For 10 crystals of space group R3 that contain oxygen, we calculate the minimum direct gaps with r2SCAN, running the calculations in VASP 6.6.1, and collect the results in the table below. All calculations start from crystal structures that PBEsol has already relaxed. The mean atomic mass does not come from the calculations. It follows directly from the chemical formula.

```json
[
  {"crystal": "Zn2GePbO6", "minimum direct gap (eV)": 0.708, "mean atomic mass (u)": 50.66},
  {"crystal": "Ti2FeRuO6", "minimum direct gap (eV)": 0.848, "mean atomic mass (u)": 34.86},
  {"crystal": "LiPb2BiO6", "minimum direct gap (eV)": 1.403, "mean atomic mass (u)": 72.63},
  {"crystal": "Zn2GeSnO6", "minimum direct gap (eV)": 2.026, "mean atomic mass (u)": 41.81},
  {"crystal": "LiTi2BiO6", "minimum direct gap (eV)": 3.151, "mean atomic mass (u)": 40.76},
  {"crystal": "KLiTa2O6", "minimum direct gap (eV)": 3.336, "mean atomic mass (u)": 50.39},
  {"crystal": "HfZn2SnO6", "minimum direct gap (eV)": 3.347, "mean atomic mass (u)": 52.40},
  {"crystal": "ScGa3O6", "minimum direct gap (eV)": 4.062, "mean atomic mass (u)": 35.01},
  {"crystal": "LiHf2InO6", "minimum direct gap (eV)": 4.918, "mean atomic mass (u)": 57.47},
  {"crystal": "LaYScAlO6", "minimum direct gap (eV)": 5.163, "mean atomic mass (u)": 39.57}
]
```

We find no obvious pattern linking the minimum direct gap to the mean atomic mass across the table. The minimum direct gap ranges from 0.708 eV for Zn2GePbO6 up to 5.163 eV for LaYScAlO6.